### Crystals of two elements: volume per atom and Young's modulus

For 10 crystals of two elements we calculated the volume per atom and Young's modulus with PET-OMAD-S, using UPET. The results are collected in the table below.

\begin{tabular}{lrrr}
\hline
crystal & structure & volume per atom (Å³) & Young's modulus (GPa) \\
\hline
GeSn & P3m1 & 28.7 & 59 \\
LaAu & CsCl type & 25.9 & 33 \\
Ge9Sn & Imm2 & 23.9 & 87 \\
Ge11Sn & Cm & 23.8 & 89 \\
Hf3Ti & Cu3Au type & 20.3 & 60 \\
Al3Ag & I4/mmm & 16.4 & 71 \\
Li3Al2 & R-3m & 15.9 & 74 \\
CuPt & P4/mmm & 13.2 & 170 \\
Nb3C2 & P4/mbm & 11.8 & 336 \\
GeO2 & Pa-3 & 8.7 & 379 \\
\hline
\end{tabular}

Broadly speaking, the volume per atom and the Young's modulus move in opposite directions: where the former is larger, the latter is usually lower. This tendency is not without exceptions. Ge9Sn has a larger volume per atom than Hf3Ti (23.9 Å³ against 20.3 Å³), yet its Young's modulus is higher (87 GPa against 60 GPa). At 28.7 Å³, the volume per atom of GeSn is the largest in the set. The smallest value, 8.7 Å³, belongs to GeO2.